Calculated maximum gap near the Fermi level and maximum shift of a host atom of point defects in crystals that contain selenium

The table below lists the calculated maximum gap near the Fermi level and maximum shift of a host atom of 17 point defects in crystals that contain selenium, obtained with r2SCAN in VASP.

```json
[
  {"crystal": "Al2Se3", "crystal structure": "Cc", "defect": "Al vacancy (site 2 of 2), cell of 29 atoms", "max. gap near the Fermi level (eV)": 1.18, "max. shift of a host atom (Å)": 1.27},
  {"crystal": "Pb4Se3S", "crystal structure": "P4/mmm", "defect": "Se interstitial, cell of 33 atoms", "max. gap near the Fermi level (eV)": 0.56, "max. shift of a host atom (Å)": 1.15},
  {"crystal": "Zn3Be2SeS4", "crystal structure": "R3m", "defect": "Se-on-S antisite (site 2 of 4), cell of 40 atoms", "max. gap near the Fermi level (eV)": 2.72, "max. shift of a host atom (Å)": 0.10},
  {"crystal": "Cs2Se", "crystal structure": "Pnma", "defect": "Cs vacancy (4-fold site), cell of 23 atoms", "max. gap near the Fermi level (eV)": 2.44, "max. shift of a host atom (Å)": 0.43},
  {"crystal": "PbSe", "crystal structure": "rock salt", "defect": "Pb interstitial, cell of 33 atoms", "max. gap near the Fermi level (eV)": 0.56, "max. shift of a host atom (Å)": 0.48},
  {"crystal": "Sn2SeS3", "crystal structure": "Imm2", "defect": "Sn vacancy (next to 4 S and 2 Se), cell of 23 atoms", "max. gap near the Fermi level (eV)": 0.39, "max. shift of a host atom (Å)": 1.23},
  {"crystal": "Hf2Sn2SeS7", "crystal structure": "Cm", "defect": "Sn-on-Hf antisite, cell of 24 atoms", "max. gap near the Fermi level (eV)": 0.71, "max. shift of a host atom (Å)": 0.13},
  {"crystal": "MgSe", "crystal structure": "rock salt", "defect": "Se vacancy, cell of 31 atoms", "max. gap near the Fermi level (eV)": 1.08, "max. shift of a host atom (Å)": 0.16},
  {"crystal": "Zn3SeS2", "crystal structure": "P3m1", "defect": "Se interstitial, cell of 25 atoms", "max. gap near the Fermi level (eV)": 1.59, "max. shift of a host atom (Å)": 1.48},
  {"crystal": "MgPb2Se2S", "crystal structure": "P-3m1", "defect": "H interstitial, cell of 25 atoms", "max. gap near the Fermi level (eV)": 0.67, "max. shift of a host atom (Å)": 0.25},
  {"crystal": "Ge2TeSe", "crystal structure": "Cm", "defect": "Te-on-Se antisite (site 2 of 3), cell of 36 atoms", "max. gap near the Fermi level (eV)": 0.37, "max. shift of a host atom (Å)": 0.13},
  {"crystal": "ZnCd5Te3Se3", "crystal structure": "Cm", "defect": "Cd vacancy (site 1 of 5), cell of 35 atoms", "max. gap near the Fermi level (eV)": 1.08, "max. shift of a host atom (Å)": 0.39},
  {"crystal": "InCuGeSe4", "crystal structure": "I-4", "defect": "Cu-on-In antisite, cell of 35 atoms", "max. gap near the Fermi level (eV)": 1.05, "max. shift of a host atom (Å)": 0.23},
  {"crystal": "Zn2Cd2SeS3", "crystal structure": "Pm", "defect": "S vacancy (site 3 of 3), cell of 31 atoms", "max. gap near the Fermi level (eV)": 2.20, "max. shift of a host atom (Å)": 0.66},
  {"crystal": "Sr4Se3S", "crystal structure": "Pm-3m", "defect": "S-on-Se antisite, cell of 32 atoms", "max. gap near the Fermi level (eV)": 2.73, "max. shift of a host atom (Å)": 0.05},
  {"crystal": "Mg2SeS", "crystal structure": "Cm", "defect": "Mg vacancy (site 6 of 6), cell of 35 atoms", "max. gap near the Fermi level (eV)": 1.71, "max. shift of a host atom (Å)": 1.20},
  {"crystal": "ZnCd3Te3Se", "crystal structure": "R3m", "defect": "Cd-on-Zn antisite, cell of 32 atoms", "max. gap near the Fermi level (eV)": 0.86, "max. shift of a host atom (Å)": 0.17}
]
```

The maximum gap near the Fermi level ranges from 0.37 eV for the Te-on-Se antisite in Ge2TeSe up to 2.73 eV for the S-on-Se antisite in Sr4Se3S. Comparing maximum gap near the Fermi level with maximum shift of a host atom row by row, no consistent pattern appears. Averaged over the 3 crystals that contain lead, the maximum gap near the Fermi level comes to 0.60 eV, compared with 1.44 eV for the rest.